Here we have 7 crystals of space group P4/nmm, and for each one the table lists the density and elastic constant C13, which we calculated with PET-OMAD-S in UPET.

| crystal | density (g/cm³) | C13 (GPa) |
|---|---|---|
| LiBe2SiGe | 3.00 | 29.78 |
| YAgSb2 | 7.80 | 53.84 |
| HfAu | 16.56 | 107.04 |
| TaSiBi | 12.04 | 89.16 |
| LiAl2Hg2 | 7.34 | 45.62 |
| HfRhSiP | 9.26 | 98.77 |
| TiPbN2 | 8.42 | 83.15 |

- Now compare elastic constant C13 with density: crystals with a higher elastic constant C13 mostly have a higher density too.
- If you compare HfRhSiP with TaSiBi, it goes against the trend. HfRhSiP has the higher elastic constant C13 (98.77 GPa against 89.16 GPa), and still its density (9.26 g/cm³) is lower than that of TaSiBi (12.04 g/cm³).
- The density spans from 3.00 g/cm³ for LiBe2SiGe up to 16.56 g/cm³ for HfAu.